The density, entropy at 298 K and Grüneisen parameter of 14 crystals that contain platinum were computed with UPET, using PET-OMAD-S, and are shown in the following table.

| crystal | density (g/cm³) | entropy at 298 K (J/(K·mol of atoms)) | Grüneisen parameter at 300 K |
|---|---|---|---|
| Pt3Pb (Cu3Au type) | 19.528 | 46.27 | 3.3 |
| ZnPt6Sn (Fm-3m) | 18.430 | 40.64 | 3.2 |
| AlPt5P (P4/mmm) | 16.622 | 35.70 | 2.7 |
| NbPt2 (Immm) | 17.212 | 36.42 | 2.7 |
| PdPt3 (Cu3Au type) | 19.356 | 38.32 | 2.7 |
| AgPt (P4/mmm) | 16.067 | 39.91 | 2.6 |
| PtRh3 (Cu3Au type) | 15.117 | 31.88 | 2.5 |
| VPt2 (Immm) | 17.254 | 33.88 | 2.3 |
| CuPt3 (Cu3Au type) | 19.030 | 37.77 | 2.3 |
| TaPt (P4/mmm) | 19.689 | 38.33 | 2.2 |
| LiZnPtSn (F-43m) | 10.318 | 36.47 | 2.1 |
| YSc3Pt4Sb4 (P-43m) | 9.581 | 36.11 | 1.7 |
| Al2CuPt (P2/m) | 9.292 | 32.15 | 1.6 |
| ZrPtSi (half-Heusler) | 9.316 | 29.82 | 1.5 |

The density ranges from 9.292 g/cm³ for Al2CuPt to 19.689 g/cm³ for TaPt. In most cases, the crystals with a higher entropy at 298 K are also those with a higher density. Compare LiZnPtSn with VPt2. The entropy at 298 K of LiZnPtSn is higher (36.47 J/(K·mol of atoms) against 33.88 J/(K·mol of atoms)), while its density is lower (10.318 g/cm³ against 17.254 g/cm³), contrary to the tendency. We also find the tendency broken for AgPt relative to CuPt3. Even though the entropy at 298 K of AgPt is higher (39.91 J/(K·mol of atoms), against 37.77 J/(K·mol of atoms) for CuPt3), the computed density of AgPt, 16.067 g/cm³, is lower than the 19.030 g/cm³ obtained for CuPt3. With an entropy at 298 K of 35.70 J/(K·mol of atoms) for AlPt5P and 36.11 J/(K·mol of atoms) for YSc3Pt4Sb4, the two are almost equal in entropy at 298 K. Their density, however, differs clearly: 16.622 g/cm³ against 9.581 g/cm³.